**Table of maximum gap near the Fermi level and substitution energy for point defects in crystals that contain selenium**

The values of maximum gap near the Fermi level and substitution energy in this table are calculated, not measured. They come from PBE+D3(BJ) runs in VASP 6.6.1 for 7 point defects in crystals that contain selenium.

| crystal | crystal structure | defect | max. gap near the Fermi level (eV) | substitution energy (eV) |
|---|---|---|---|---|
| Mo4TeSeS6 | P3m1 | Cl-doped, cell of 36 atoms | 0.337 | 1.233 |
| W2SeS3 | P3m1 | Cl-doped, cell of 24 atoms | 0.571 | 0.950 |
| Ga2SeS | P3m1 | Cd-doped, cell of 32 atoms | 0.705 | 1.104 |
| WSe2 | P6_3/mmc | As-doped, +4.5% biaxial strain in the (0001) plane, cell of 24 atoms | 0.237 | 1.380 |
| WMoTeSe3 | P3m1 | Ta-doped, cell of 24 atoms | 0.438 | −0.538 |
| Ga3Te2Se | C2/m | Ge-doped, cell of 36 atoms | 0.466 | 1.190 |
| WSeS | P-6m2 | As-doped, cell of 36 atoms | 0.335 | 2.102 |

Crystals with a higher substitution energy mostly have a smaller maximum gap near the Fermi level. The tendency has exceptions. Compare Cd-doped Ga2SeS with Ta-doped WMoTeSe3. The substitution energy of Cd-doped Ga2SeS is higher, at 1.104 eV versus −0.538 eV. Its maximum gap near the Fermi level, at 0.705 eV versus 0.438 eV, is larger all the same. Split the table into the 3 crystals that contain tellurium and the rest. The mean substitution energy is 0.628 eV for the first group and 1.384 eV for the second. The highest substitution energy here is 2.102 eV, for As-doped WSeS. The lowest is −0.538 eV, for Ta-doped WMoTeSe3.